## Calculated ionisation energy, minimum direct gap and electron affinity of films with (001) faces

Listed below are the ionisation energy, minimum direct gap and electron affinity of 7 films with (001) faces. None of the values is taken from experiment: each was calculated with optB86b-vdW, with VASP 6.6.1 used for the runs. All structures used here had been relaxed beforehand, with r2SCAN.

```
crystal      crystal structure    film  ionisation energy (eV)  minimum direct gap (eV)  electron affinity (eV)
BaO2(001)               I4/mmm  13.5 Å                   4.581                     2.42                     2.2
BiVO4(001)              I4_1/a   5.8 Å                   7.421                     2.72                     4.8
TiO2(001)                 Pnma  18.0 Å                   6.755                     2.72                     4.2
TaInO4(001)               P2/c  10.3 Å                   6.900                     2.75                     4.1
Ta2O5(001)                C2/c  13.4 Å                   8.552                     2.92                     5.7
SrWO4(001)              I4_1/a  11.8 Å                   7.336                     4.27                     3.1
PbF2(001)             P4_12_12  12.1 Å                   6.629                     4.40                     2.4
```

If the crystals are sorted by minimum direct gap, the values of ionisation energy show no recognisable trend. The minimum direct gap ranges from 2.42 eV for BaO2(001) to 4.40 eV for PbF2(001).